Using UPET with PET-MAD-S 1.6, we computed maximum shift of a host atom and defect formation energy for 12 carbon interstitials. The values follow.

| crystal | crystal structure | defect | max. shift of a host atom (Å) | defect formation energy (eV) |
|---|---|---|---|---|
| Al7Cu | P2/m | C interstitial, cell of 33 atoms | 0.11 | 1.4 |
| Sc4C3N | Pm-3m | C interstitial, cell of 33 atoms | 0.51 | -1.3 |
| ZnAl2 | P-3m1 | C interstitial, cell of 25 atoms | 0.08 | 1.5 |
| Pd | P6_3/mmc | C interstitial, cell of 37 atoms | 0.06 | 0.5 |
| TiVC2 | R-3m | C interstitial, cell of 29 atoms | 1.62 | 2.7 |
| TaSiC2 | P6_3mc | C interstitial, cell of 33 atoms | 0.36 | 3.0 |
| ScN | rock salt | C interstitial, cell of 33 atoms | 0.60 | 5.2 |
| Ir | fcc | C interstitial, cell of 28 atoms | 0.11 | 2.5 |
| Sc6InCd | P-6m2 | C interstitial, cell of 25 atoms | 0.05 | -2.3 |
| TiN | rock salt | C interstitial, cell of 33 atoms | 1.24 | 5.5 |
| Zr6CN5 | P-3m1 | C interstitial, cell of 37 atoms | 0.62 | 3.6 |
| ZrTi3Mo4Si8 | C2 | C interstitial, cell of 33 atoms | 0.36 | 0.5 |

A larger maximum shift of a host atom mostly goes with a higher defect formation energy. This does not hold for the C interstitial in Sc4C3N and the C interstitial in ZnAl2. Although the C interstitial in Sc4C3N has the larger maximum shift of a host atom (0.51 Å against 0.08 Å), its defect formation energy of -1.3 eV is lower than the 1.5 eV of the C interstitial in ZnAl2. The defect formation energy spans from -2.3 eV for the C interstitial in Sc6InCd to 5.5 eV for the C interstitial in TiN. All defects are neutral. Their energies refer to atoms exchanged with the pure elements.